For 10 crystals of space group Cm that contain nitrogen, we calculated the band gaps with WC in SIESTA, and the results are listed in the table. Before these calculations, the structures had been relaxed with PBEsol, which is not the method used for the values here. One column is not a result of the calculations at all: the mean atomic mass is given by the formula.

| crystal | band gap (eV) | mean atomic mass (u) |
|---|---|---|
| TiTa2Nb3N6 | 0.00 | 64.38 |
| CdGe2SnN4 | 0.18 | 54.05 |
| Zr8C3N5 | 0.00 | 52.24 |
| AlGaInN3 | 1.37 | 42.26 |
| Ti3NbCN3 | 0.00 | 36.32 |
| Sc3AlGa2N6 | 2.73 | 32.11 |
| Sc3AlGaBN6 | 1.86 | 27.20 |
| ScAl6InN8 | 2.65 | 27.11 |
| GaAl3N4 | 3.59 | 25.84 |
| Sc3AlB2N6 | 1.14 | 22.29 |

A larger band gap usually goes with a lower mean atomic mass in this table. This is a tendency, and it has exceptions. The tendency does not hold everywhere. Take Sc3AlGa2N6 and Sc3AlB2N6: Sc3AlGa2N6 has the larger band gap, 2.73 eV against 1.14 eV, but its mean atomic mass of 32.11 u is higher than the 22.29 u of Sc3AlB2N6.